## Elastic constant C33 and elastic constant C44 of crystals of space group P-3m1

All entries are calculated values: the elastic constant C33 and elastic constant C44 of 18 crystals of space group P-3m1, computed with PBE+D3(BJ) using the unnamed plane-wave code.

```
crystal	C33 (GPa)	C44 (GPa)
Ti2SnS6	42.3	13.30
GeSeS	33.5	10.39
Hf2SnSe6	40.5	11.28
PtSn2	126.5	34.26
Al2SeS	37.6	8.86
ZrPtSe2S2	44.8	22.26
ZrHf3Se8	46.8	14.35
TaSnSe4	46.8	13.82
MoSeS	64.0	20.68
Re2TeSe3	71.6	24.18
Nb2SnS6	48.8	16.81
Zr2Se3S	41.4	5.48
Hf2TiSe6	49.4	16.39
GaInSe2	37.5	8.79
ZrTiS4	49.5	15.52
MgH2O2	74.7	28.67
W2Se3S	67.4	22.52
Bi3Te2O	79.2	19.24
```

A higher elastic constant C33 is, for most entries, accompanied by a higher elastic constant C44. ZrTiS4 and ZrPtSe2S2 run counter to this tendency. With 49.5 GPa, ZrTiS4 has a higher elastic constant C33 than ZrPtSe2S2 with 44.8 GPa, but a lower elastic constant C44: 15.52 GPa compared with 22.26 GPa. No crystal in the table exceeds the elastic constant C33 of PtSn2 (126.5 GPa), and none falls below that of GeSeS (33.5 GPa). Separating the 12 crystals that contain selenium from the others gives mean elastic constants C33 of 48.4 GPa and 70.2 GPa, respectively.